Table of minimum direct gap and effective hole mass for crystals of space group Amm2

Listed below are 7 crystals of space group Amm2 with their minimum direct gap and effective hole mass. All values were calculated with PBEsol in GPAW. The crystal structures had been relaxed with r2SCAN before these calculations were made.

| crystal | minimum direct gap (eV) | hole mass (mₑ) |
|---|---|---|
| Al4As3P | 1.32 | 0.254 |
| AlGaIn6Se8 | 0.38 | 0.402 |
| NbAlPb2O6 | 1.36 | 0.469 |
| ScNbPb2O6 | 2.66 | 0.585 |
| NbPb2BiO6 | 1.80 | 0.604 |
| Hf2SnPb3O9 | 2.79 | 0.744 |
| Zr2SnPb3O9 | 2.80 | 0.804 |

The largest effective hole mass in the table is found for Zr2SnPb3O9 (0.804 mₑ), and the smallest for Al4As3P (0.254 mₑ). A tendency can be seen for the effective hole mass to be larger where the minimum direct gap is larger.

This does not hold for Al4As3P and AlGaIn6Se8. The minimum direct gap of Al4As3P is larger (1.32 eV against 0.38 eV), but its effective hole mass is smaller, at 0.254 mₑ against 0.402 mₑ. A mean effective hole mass of 0.375 mₑ is found for the 3 crystals that contain aluminium, compared with 0.684 mₑ for the rest.